Each row is one of 15 crystals of two elements. The columns give the basal-plane Drude plasma energy and electron mean free path at 300 K. These are calculated values (r2SCAN, the unnamed code).

\begin{tabular}{lrr}
\hline
crystal & basal-plane Drude plasma energy (eV) & electron mean free path at 300 K (nm) \\
\hline
YB2 (P6/mmm) & 5.405 & 9.73 \\
PtRh3 (I4/mmm) & 9.083 & 6.50 \\
TaAs2 (I4/mmm) & 8.443 & 5.20 \\
Cu4Mo (I4/m) & 2.863 & 3.44 \\
Nb2C (CdI2 type) & 3.006 & 12.97 \\
Cu2Sn (P4/nmm) & 8.546 & 13.75 \\
Al2Ni (P-3m1) & 6.312 & 16.43 \\
In2Pd (P4/mmm) & 6.761 & 10.39 \\
CuPt3 (I4/mmm) & 5.271 & 5.01 \\
Pd5Mo (P-62m) & 3.029 & 3.20 \\
NbN (NiAs type) & 2.895 & 15.44 \\
Ta3Pd2 (I4/mmm) & 5.728 & 5.83 \\
TiW2 (I4/mmm) & 6.811 & 5.91 \\
TaSi2 (I4/mmm) & 6.226 & 13.65 \\
PtRu5 (P-6m2) & 7.896 & 5.79 \\
\hline
\end{tabular}

- In this table, basal-plane Drude plasma energy and electron mean free path at 300 K show no clear relation.
- Cu4Mo and NbN have almost the same basal-plane Drude plasma energy, 2.863 eV and 2.895 eV. Their electron mean free path at 300 K differs clearly: 3.44 nm for Cu4Mo, 15.44 nm for NbN.
- The electron mean free path at 300 K spans from 3.20 nm for Pd5Mo to 16.43 nm for Al2Ni.